## Crystals that contain potassium and their calculated density, mean nearest-neighbour distance and maximum zone-centre phonon frequency without LO shift

I ran SevenNet-l3i5 calculations in SevenNet for 12 crystals that contain potassium, and the table gives the resulting density, mean nearest-neighbour distance and maximum zone-centre phonon frequency without LO shift.

```json
[
  {"crystal": "Cs3K2AgSb2", "structure": "R-3m", "density (g/cm³)": 3.95, "mean nearest-neighbour distance (Å)": 3.40, "max. phonon at Γ, no LO shift (cm⁻¹)": 161.05},
  {"crystal": "K4ZnP2", "structure": "R-3m", "density (g/cm³)": 1.93, "mean nearest-neighbour distance (Å)": 2.84, "max. phonon at Γ, no LO shift (cm⁻¹)": 345.43},
  {"crystal": "KPbF3", "structure": "cubic perovskite", "density (g/cm³)": 4.44, "mean nearest-neighbour distance (Å)": 2.62, "max. phonon at Γ, no LO shift (cm⁻¹)": 196.34},
  {"crystal": "K2OsBrF5", "structure": "I4mm", "density (g/cm³)": 4.02, "mean nearest-neighbour distance (Å)": 2.23, "max. phonon at Γ, no LO shift (cm⁻¹)": 579.83},
  {"crystal": "K2ZnF4", "structure": "I4/mmm", "density (g/cm³)": 3.20, "mean nearest-neighbour distance (Å)": 2.23, "max. phonon at Γ, no LO shift (cm⁻¹)": 384.64},
  {"crystal": "RbKMg2F6", "structure": "Fm-3m", "density (g/cm³)": 3.48, "mean nearest-neighbour distance (Å)": 2.22, "max. phonon at Γ, no LO shift (cm⁻¹)": 451.62},
  {"crystal": "KNaTa2O6", "structure": "P4/mmm", "density (g/cm³)": 6.71, "mean nearest-neighbour distance (Å)": 2.16, "max. phonon at Γ, no LO shift (cm⁻¹)": 835.51},
  {"crystal": "KScRu2O6", "structure": "I-42m", "density (g/cm³)": 5.42, "mean nearest-neighbour distance (Å)": 2.07, "max. phonon at Γ, no LO shift (cm⁻¹)": 654.30},
  {"crystal": "KScTi2O6", "structure": "Amm2", "density (g/cm³)": 3.71, "mean nearest-neighbour distance (Å)": 1.97, "max. phonon at Γ, no LO shift (cm⁻¹)": 762.34},
  {"crystal": "KCu7O4", "structure": "C2/m", "density (g/cm³)": 5.13, "mean nearest-neighbour distance (Å)": 1.91, "max. phonon at Γ, no LO shift (cm⁻¹)": 613.56},
  {"crystal": "KMg2BO3F2", "structure": "R32", "density (g/cm³)": 1.96, "mean nearest-neighbour distance (Å)": 1.78, "max. phonon at Γ, no LO shift (cm⁻¹)": 1242.64},
  {"crystal": "KBe2BH2O3", "structure": "R32", "density (g/cm³)": 1.77, "mean nearest-neighbour distance (Å)": 1.58, "max. phonon at Γ, no LO shift (cm⁻¹)": 2060.40}
]
```

There is a general tendency for the mean nearest-neighbour distance to be smaller in crystals whose maximum zone-centre phonon frequency without LO shift is higher, with some departures. Compare KNaTa2O6 with KCu7O4. The maximum zone-centre phonon frequency without LO shift is 835.51 cm⁻¹ for KNaTa2O6 and 613.56 cm⁻¹ for KCu7O4, so it is higher for KNaTa2O6, yet the mean nearest-neighbour distance of KNaTa2O6, 2.16 Å, is larger than the 1.91 Å of KCu7O4. Averaged over the 6 crystals that contain oxygen, the maximum zone-centre phonon frequency without LO shift is 1028.12 cm⁻¹. For the rest of the table the mean is 353.15 cm⁻¹.

Whether each of these crystals can be synthesised is not something these calculations reveal, and some of them exist only on paper.